The following values of shear modulus, Debye temperature, formation energy and Poisson's ratio were computed for 13 crystals of three elements. All calculations were performed with PBEsol in VASP 6.6.1.

| crystal | shear modulus (GPa) | elastic Debye temperature (K) | formation energy (eV/atom) | Poisson's ratio |
|---|---|---|---|---|
| CsK2P (Heusler) | 8.8 | 176 | −0.18 | 0.28 |
| ScAlP2 (P4/mmm) | 56.9 | 539 | −0.86 | 0.26 |
| La2SiGe (Amm2) | 40.6 | 288 | −0.82 | 0.26 |
| MgHgSe2 (P-6m2) | 12.8 | 164 | −0.61 | 0.39 |
| TlCuS2 (P-4m2) | 22.1 | 224 | −0.25 | 0.35 |
| Mg3H2Cl4 (I4/mmm) | 15.0 | 339 | −1.20 | 0.26 |
| Zr2NbB6 (R-3m) | 234.9 | 925 | −0.99 | 0.16 |
| Al4Sb3As (Amm2) | 30.7 | 299 | −0.16 | 0.27 |
| KInSe2 (I4/mcm) | 13.7 | 187 | −0.88 | 0.25 |
| Mn2CoNi (P4/mmm) | 87.9 | 482 | 0.04 | 0.29 |
| Zr2AlB6 (R-3m) | 193.2 | 934 | −0.69 | 0.17 |
| In3SbP2 (I-4m2) | 26.2 | 246 | −0.11 | 0.30 |
| LiCoO2 (R-3m) | 92.1 | 703 | −1.59 | 0.26 |

The Poisson's ratio and the formation energy are seen to rise together in most cases, so that crystals with a higher Poisson's ratio tend to show a higher formation energy. Exceptions do occur. For Mg3H2Cl4, a Poisson's ratio of 0.26 is found together with a formation energy of −1.20 eV/atom, and for Zr2AlB6, a Poisson's ratio of 0.17 together with a formation energy of −0.69 eV/atom. Thus Mg3H2Cl4 has the higher Poisson's ratio, but its formation energy is lower. Another case of this kind is found when MgHgSe2 is compared with Al4Sb3As. The higher Poisson's ratio belongs to MgHgSe2 (0.39 versus 0.27), but a formation energy of −0.61 eV/atom is obtained for it, which is lower than the −0.16 eV/atom of Al4Sb3As. Of the crystals listed, Mn2CoNi has the highest formation energy (0.04 eV/atom), while LiCoO2 has the lowest formation energy (−1.59 eV/atom).